Density, density of states near the Fermi level and mean nearest-neighbour distance in crystals of space group I4/mmm

I ran r2SCAN calculations in GPAW for 20 crystals of space group I4/mmm, and the table collects the resulting density, density of states near the Fermi level and mean nearest-neighbour distance. The mean atomic mass is not a result of the calculations. I read it off the formula.

```
crystal     density (g/cm³)  DOS within 0.2 eV of the Fermi level (states/eV per atom)  mean atomic mass (u)  mean nearest-neighbour distance (Å)
Nb3Au2                 12.6                                                       0.65                134.53                               2.8475
WMo2                   13.2                                                       0.53                125.25                               2.7368
TlCu2Te2                7.8                                                       0.34                117.33                               2.8093
LaPd2As2                8.5                                                       0.30                100.32                               2.6910
Hf4CN3                 13.4                                                       0.24                 96.00                               2.2605
BaCaPd4As4              7.2                                                       0.29                 90.28                               2.7252
SrAg2Ge2                6.9                                                       0.29                 89.72                               2.7298
YRh2Ge2                 8.4                                                       0.46                 88.00                               2.5897
NbPb2O4                 9.0                                                       0.38                 81.61                               2.1388
CaPd2As2                7.0                                                       0.37                 80.55                               2.6500
SrIn2Si2                5.1                                                       0.38                 74.69                               2.7749
LuNi2Si2                8.1                                                       0.58                 69.71                               2.4186
GaCu2                   8.6                                                       0.24                 65.61                               2.5423
ScAl2InAs4              5.2                                                       0.33                 64.18                               2.7275
SiGe2                   5.1                                                       0.39                 57.78                               2.6881
NbH                     7.8                                                       0.41                 46.96                               1.9550
NiSi2                   5.1                                                       0.47                 38.29                               2.2825
Al2Co                   5.0                                                       0.47                 37.63                               2.4856
ZrH2                    5.6                                                       0.20                 31.08                               2.0783
V2O5                    2.8                                                       0.24                 25.98                               1.7781
```

The highest density of states near the Fermi level in the table belongs to Nb3Au2, at 0.65 states/eV per atom, and the lowest to ZrH2, at 0.20 states/eV per atom. Here the mean nearest-neighbour distance and the density of states near the Fermi level appear to go their own ways. The 3 crystals that contain niobium have a mean density of states near the Fermi level of 0.48 states/eV per atom, the others one of 0.36 states/eV per atom. For WMo2 and ScAl2InAs4, the mean nearest-neighbour distances of 2.7368 Å and 2.7275 Å are practically the same, while the densities of states near the Fermi level of 0.53 states/eV per atom and 0.33 states/eV per atom differ clearly.